The table lists band gap and density for 9 crystals that contain tungsten. All values were calculated with LDA+U in VASP 6.6.1.

```
crystal    structure  band gap (eV)  density (g/cm³)
WSnO5           I4mm          2.120              4.9
HfWO5           I4mm          1.363              5.6
Cu2WSe2S2       Fmm2          1.154              6.0
TiWO5           I4mm          0.769              4.3
WTeO6           P4mm          0.721              6.3
WO3           P6/mmm          0.472              6.5
W2MoO9          Cmmm          0.380              5.7
YbTiWO6         P4mm          0.000              7.5
YbWSnO6         P4mm          0.000              8.1
```

- Of all crystals listed, YbWSnO6 has the highest density (8.1 g/cm³) and TiWO5 the lowest (4.3 g/cm³).
- Crystals with a larger band gap mostly have a lower density.
- HfWO5 and TiWO5 go against this tendency. HfWO5 has the larger band gap of the two (1.363 eV against 0.769 eV). Yet its density is higher: 5.6 g/cm³ against 4.3 g/cm³.

Whether every crystal here can be made is not shown by these calculations. Some are known only on paper.